All values in the table are calculated. They cover the ionisation energy, band gap and electron affinity of 9 films that contain tellurium and come from HSE06 runs in VASP. The geometries used here come from an earlier relaxation with r2SCAN.

```
crystal           crystal structure    film  ionisation energy (eV)  band gap (eV)  electron affinity (eV)
SnPbTe2(110)                 P4/mmm   9.6 Å                     4.4           0.74                    3.68
PbTe(11-20)               NiAs type  11.2 Å                     4.6           0.30                    4.26
Ge2Sb2Te5(010)                   Cm   6.0 Å                     4.8           1.04                    3.74
Pb3TeSe2(010)                  C2/c  19.8 Å                     5.0           0.83                    4.13
CdPbTeSe(11-20)                 R3m   6.4 Å                     5.4           2.30                    3.08
Hg5TeSe4(100)                 I-4m2   8.8 Å                     5.6           1.19                    4.45
HgCdTe2(11-20)                 P3m1   6.9 Å                     5.8           2.09                    3.68
MgHg2Te2S(11-20)               P3m1   6.7 Å                     5.9           1.84                    4.01
Cs2TeCl6(111)                 Fm-3m  18.1 Å                     6.7           3.56                    3.10
```

In most cases a crystal with a larger band gap also has a higher ionisation energy. One exception is CdPbTeSe(11-20), whose band gap of 2.30 eV is larger than the 1.84 eV of MgHg2Te2S(11-20), whilst its ionisation energy, 5.4 eV, is lower than 5.9 eV.